## Table of density of states near the Fermi level, mean nearest-neighbour distance and work function for films with (10-10) faces that contain carbon

Below are the density of states near the Fermi level, mean nearest-neighbour distance and work function of 8 films with (10-10) faces that contain carbon, all calculated with PBEsol using Quantum ESPRESSO.

```
crystal         crystal structure                     film  DOS within 0.2 eV of the Fermi level (states/eV per atom)  mean nearest-neighbour distance (Å)  work function (eV)
Ta2C(10-10)                     –  11 Å, Ta at the surface                                                       0.69                                 2.14                3.70
TiNbAlC(10-10)              P-3m1                    8.0 Å                                                       0.65                                 2.25                4.01
Ta3WC2(10-10)                   –   11 Å, W at the surface                                                       0.57                                 2.13                4.08
Zr2CN(10-10)                 R-3m                    4.7 Å                                                       0.56                                 2.11                4.13
ZrTaC2(10-10)                R-3m                    5.6 Å                                                       0.55                                 2.07                4.12
TaCrC2(10-10)                R-3m                    4.4 Å                                                       0.48                                 1.97                4.24
MoC(10-10)              NiAs type                    7.5 Å                                                       0.41                                 2.12                4.66
HfTa2C3(10-10)              P-3m1                    8.3 Å                                                       0.36                                 2.08                4.54
```

The density of states near the Fermi level and the work function tend to move in opposite directions in this set. Against this trend, Zr2CN(10-10) has a work function of 4.13 eV, which is larger than the 4.12 eV of ZrTaC2(10-10), although its density of states near the Fermi level of 0.56 states/eV per atom is higher than the 0.55 states/eV per atom of ZrTaC2(10-10).